Computed maximum shift of a host atom, defect formation energy and outward shift of the neighbours for point defects in crystals that contain selenium

For 13 point defects in crystals that contain selenium, the maximum shift of a host atom, defect formation energy and outward shift of the neighbours given below were obtained from MACE-MPA-0+D3(BJ) calculations carried out in MACE.

```
crystal,crystal structure,defect,max. shift of a host atom (Å),defect formation energy (eV),mean outward shift of neighbours (Å)
GaInSe2,P6_3mc,"Ga-on-In antisite, cell of 32 atoms",0.17,-0.2,-0.142
Mo2SeS3,Pmn2_1,"S vacancy (site 3 of 3), cell of 23 atoms",0.09,3.2,-0.003
Bi2Sb2Te3Se3,C2/m,"Bi-on-Te antisite (3-fold site), cell of 30 atoms",0.11,0.4,-0.080
MoSe2,–,"Se-on-Mo antisite, sheet, cell of 36 atoms",0.18,2.3,0.091
PtSnSe2S2,P2/m,"S-on-Se antisite, cell of 24 atoms",0.04,-0.1,-0.021
WMoSe4,P-6m2,"W vacancy, cell of 23 atoms",0.15,3.1,-0.107
GaIn3Se4,P3m1,"In vacancy (site 2 of 3), cell of 31 atoms",1.61,2.2,-0.413
InSe,P-6m2,"Se-on-In antisite (site 2 of 2), +2% biaxial strain in the (0001) plane, cell of 32 atoms",0.84,0.9,0.068
Sn2SeS3,Cm,"S-on-Se antisite (site 2 of 2), cell of 24 atoms",0.06,-0.2,-0.030
Mo4Se7S,Cm,"Mo vacancy (site 3 of 4), cell of 23 atoms",0.15,4.1,-0.126
Hf2Pt2SeS7,Cm,"S vacancy (site 3 of 7), cell of 23 atoms",0.56,2.0,0.237
SnSeS,P3m1,"S vacancy, cell of 26 atoms",0.53,1.8,0.100
BiSbTe2Se,R3m,"Sb vacancy (next to 3 Se and 3 Te), cell of 29 atoms",0.19,1.2,0.067
```

No clear relation between outward shift of the neighbours and maximum shift of a host atom is apparent in this table. Averaged over the 3 crystals that contain indium, the outward shift of the neighbours is -0.162 Å. For the remaining crystals the mean is 0.013 Å. A similar outward shift of the neighbours does not imply a similar maximum shift of a host atom: the Se-on-In antisite in InSe and the Sb vacancy in BiSbTe2Se agree closely in outward shift of the neighbours (0.068 Å and 0.067 Å), yet their maximum shifts of a host atom are 0.84 Å and 0.19 Å. All defects considered are neutral. Their energies are given for exchange of atoms with the pure elements.